Calculations with PET-OMat-S in UPET provided the change in volume per atom and distance to the site's neighbours for the 9 point defects in crystals that contain arsenic in the following table.

| crystal | crystal structure | defect | change in volume (%) | mean distance to neighbours (Å) |
|---|---|---|---|---|
| Ga2AsP | P3m1 | Se-doped, cell of 36 atoms | 1.24 | 2.59 |
| Cu6PtAs | Fm-3m | Hg-doped, cell of 32 atoms | 1.61 | 2.70 |
| Al2In3As4P | R3m | Se-doped, cell of 30 atoms | 0.65 | 2.64 |
| TaNbAsP | Pc | 25% O | -4.31 | 2.47 |
| Cr3AlFe3As | P-6m2 | 11.1% Mn | 0.29 | 2.60 |
| InAs | wurtzite | 25% Si | -5.40 | 2.53 |
| Ga4In2As3P3 | P3m1 | Mg-doped, cell of 36 atoms | -0.93 | 2.54 |
| AlGa5Sb5As | Cm | 6.67% Sn | 1.61 | 2.80 |
| Sr2TlAsI2 | P-6m2 | In-doped, +0.75% biaxial strain in the (0001) plane, cell of 24 atoms | -0.04 | 3.59 |

Where the distance to the site's neighbours is larger, the change in volume per atom is in most cases larger too. This does not hold for In-doped Sr2TlAsI2 and Se-doped Ga2AsP. The distance to the site's neighbours of In-doped Sr2TlAsI2 is larger (3.59 Å against 2.59 Å), while its change in volume per atom is smaller (-0.04 % against 1.24 %). Although the distance to the site's neighbours of InAs with 25% Si (2.53 Å) is close to that of Mg-doped Ga4In2As3P3 (2.54 Å), their change in volume per atom differs clearly, at -5.40 % and -0.93 %.